The table below lists the formation energy, density and effective electron mass of 12 crystals of space group R32 that contain oxygen, calculated with r2SCAN in the unnamed plane-wave code. Unlike the other columns, the mean atomic mass followed directly from the formula.

```
crystal       formation energy (eV/atom)  mean atomic mass (u)  density (g/cm³)  electron mass (mₑ)
BaHfAl2O6                         -3.138                    47             7.15               0.604
YGaO3                             -2.823                    41             5.70               0.385
SrSc2SnO6                         -2.939                    39             5.05               0.455
BaTiAl2O6                         -2.939                    34             5.16               1.083
LaYGa2O6                          -2.944                    46             6.75               0.512
LiTa2CuO6                         -2.578                    53             8.12               0.643
BaZrAl2O6                         -3.153                    38             5.79               1.871
YTlO3                             -2.274                    68             7.77               0.293
YAlO3                             -3.377                    33             4.79               0.555
YInO3                             -2.805                    50             6.10               0.348
BaSc2B2O7                         -3.174                    30             2.82               0.640
Cs12Br5Cl3O2                      -1.903                    97             3.85               0.403
```

In most cases, the crystals with the higher mean atomic mass also showed the higher formation energy. An exception to this was found in BaHfAl2O6 compared with SrSc2SnO6: 47 u against 39 u for the mean atomic mass, which is higher for BaHfAl2O6, but -3.138 eV/atom against -2.939 eV/atom for the formation energy, which is lower for BaHfAl2O6.